## Table of density and volume per atom for crystals of space group P6_3/mmc

For 10 crystals of space group P6_3/mmc, density and volume per atom were computed with PBE, using the unnamed code, and are collected below. The mean atomic mass is not a calculated result but follows directly from the formula.

```
crystal  density (g/cm³)  volume per atom (Å³)  mean atomic mass (u)
SiO2                 1.9                  17.3                 20.03
Sc2BN                2.7                  17.7                 28.68
SiGe2                5.3                  17.9                 57.78
LiBiO                7.6                  16.9                 77.31
BaZr2                6.0                  29.4                106.59
IrSn3                8.6                  26.4                137.09
KAlPb3               7.0                  32.8                137.54
Ta3Cd               14.5                  18.8                163.81
RbPt3               10.0                  27.8                167.68
HfTa                10.7                  27.9                179.72
```

Crystals with a higher mean atomic mass tend to have a larger volume per atom as well, though not in every case. Compared with BaZr2, Ta3Cd has a higher mean atomic mass, 163.81 u against 106.59 u, and nevertheless a smaller volume per atom, 18.8 Å³ against 29.4 Å³. Also off the trend are LiBiO and Sc2BN. The mean atomic mass of LiBiO is higher (77.31 u against 28.68 u), while its volume per atom is smaller than that of Sc2BN (16.9 Å³ against 17.7 Å³). The mean atomic mass of IrSn3 is 137.09 u, close to the 137.54 u of KAlPb3, yet the volume per atom is 26.4 Å³ for one and 32.8 Å³ for the other. KAlPb3 has the largest volume per atom of the set, 32.8 Å³, while the smallest volume per atom is that of LiBiO, 16.9 Å³.